Values of Poisson's ratio, mean nearest-neighbour distance and effective hole mass in a set of crystals of three elements

For 10 crystals of three elements, the Poisson's ratio, mean nearest-neighbour distance and effective hole mass were calculated with PBEsol using GPAW 26.7.0, and the results are collected below.

| crystal | structure | Poisson's ratio | mean nearest-neighbour distance (Å) | hole mass (mₑ) |
|---|---|---|---|---|
| AlBP2 | P-4m2 | 0.24 | 2.11 | 0.314 |
| Mg4SeO3 | Pm-3m | 0.21 | 2.33 | 0.621 |
| LiInS2 | P3m1 | 0.33 | 2.40 | 0.782 |
| NaLi5S3 | Imm2 | 0.24 | 2.45 | 0.781 |
| AlGa2As3 | Cmc2_1 | 0.26 | 2.46 | 0.146 |
| GaAlSb2 | P3m1 | 0.27 | 2.65 | 0.090 |
| Li3NbTe4 | P-43m | 0.34 | 2.67 | 1.124 |
| Cd3Te2Se | Imm2 | 0.35 | 2.69 | 0.125 |
| Li6SbAs | P4/mmm | 0.18 | 2.71 | 0.303 |
| Li9Bi2Sb | Immm | 0.19 | 2.84 | 0.235 |

Li6SbAs sits at the bottom of the Poisson's ratio range with 0.18, and Cd3Te2Se at the top with 0.35. Within these crystals, the mean nearest-neighbour distance gives little guide to the Poisson's ratio. Grouping the crystals by whether they contain antimony gives a mean Poisson's ratio of 0.21 for the 3 that do and 0.28 for the others.